Listed below are work function and density of states near the Fermi level of 10 films with (010) faces that contain germanium. All values were calculated with PBE using VASP 6.6.1.

| crystal | crystal structure | film | work function (eV) | DOS within 0.2 eV of the Fermi level (states/eV per atom) |
|---|---|---|---|---|
| CoNiGe2(010) | Pmc2_1 | 17.9 Å | 4.40 | 0.39 |
| MoSiGe(010) | Cmmm | 12.1 Å | 4.36 | 0.42 |
| Pt2SiGe(010) | – | 12 Å, Ge at the surface | 4.62 | 0.45 |
| Ti3CoPd2Ge3(010) | Amm2 | 17.2 Å | 3.89 | 0.77 |
| PtIrGe2(010) | Pmc2_1 | 6.3 Å | 4.70 | 0.42 |
| Pt4Si2GePb(010) | – | 12 Å, Pb at the surface | 4.06 | 0.43 |
| NiGe(010) | Pmmn | 8.4 Å | 4.63 | 0.36 |
| TiTaGe2(010) | Amm2 | 6.1 Å | 3.82 | 0.93 |
| TiNbGe2(010) | Cmmm | 7.2 Å | 3.94 | 0.77 |
| TaW2Si2Ge(010) | – | 8 Å, Ta at the surface | 3.52 | 0.43 |

A higher density of states near the Fermi level tends to go with a smaller work function, with some exceptions. The tendency fails for TiNbGe2(010) and TaW2Si2Ge(010): density of states near the Fermi level 0.77 states/eV per atom against 0.43 states/eV per atom, work function 3.94 eV against 3.52 eV. The crystal with the higher density of states near the Fermi level, TiNbGe2(010), has the larger work function. TiTaGe2(010) has the highest density of states near the Fermi level in the table, 0.93 states/eV per atom. The lowest belongs to NiGe(010), with 0.36 states/eV per atom. For the 3 crystals that contain titanium, the density of states near the Fermi level averages 0.82 states/eV per atom. The remaining crystals average 0.41 states/eV per atom.